### Films that contain calcium: density of states near the Fermi level and work function

The following table contains density of states near the Fermi level and work function for 7 films that contain calcium. The values were calculated with Quantum ESPRESSO 7.5 at the LDA level. All crystal structures had first been relaxed with PBEsol before the values were calculated.

\begin{tabular}{lrrrr}
\hline
crystal & crystal structure & film & DOS within 0.2 eV of the Fermi level (states/eV per atom) & work function (eV) \\
\hline
CaSi2(11-20) & CdI2 type & 5.8 Å & 0.488 & 4.23 \\
CaCo2SbAs(101) & – & 7 Å, Sb at the surface & 0.751 & 4.64 \\
CaCo2As2(101) & – & 7 Å, As at the surface & 0.579 & 4.70 \\
CaBi2(001) & Cmcm & 9.0 Å & 0.439 & 3.82 \\
CaPd2SbAs(100) & – & 9 Å, Sb at the surface & 0.511 & 4.46 \\
BaCaN(11-20) & – & 7 Å, Ba at the surface & 0.444 & 2.08 \\
CaSi(100) & Cmcm & 11.2 Å & 0.554 & 3.67 \\
\hline
\end{tabular}

Among the crystals listed, CaCo2SbAs(101) has the highest density of states near the Fermi level, at 0.751 states/eV per atom, and CaBi2(001) the lowest, at 0.439 states/eV per atom. The density of states near the Fermi level is mostly higher where the work function is larger. Against this trend, the density of states near the Fermi level of CaSi2(11-20) (0.488 states/eV per atom) is lower than that of CaSi(100) (0.554 states/eV per atom), even though the work function of CaSi2(11-20) (4.23 eV) is larger than that of CaSi(100) (3.67 eV). The density of states near the Fermi level is 0.751 states/eV per atom for CaCo2SbAs(101) and 0.579 states/eV per atom for CaCo2As2(101), a clear difference, even though the work function is almost the same (4.64 eV and 4.70 eV). When the 3 crystals that contain arsenic are taken separately, their mean density of states near the Fermi level is 0.614 states/eV per atom, against 0.481 states/eV per atom for all others.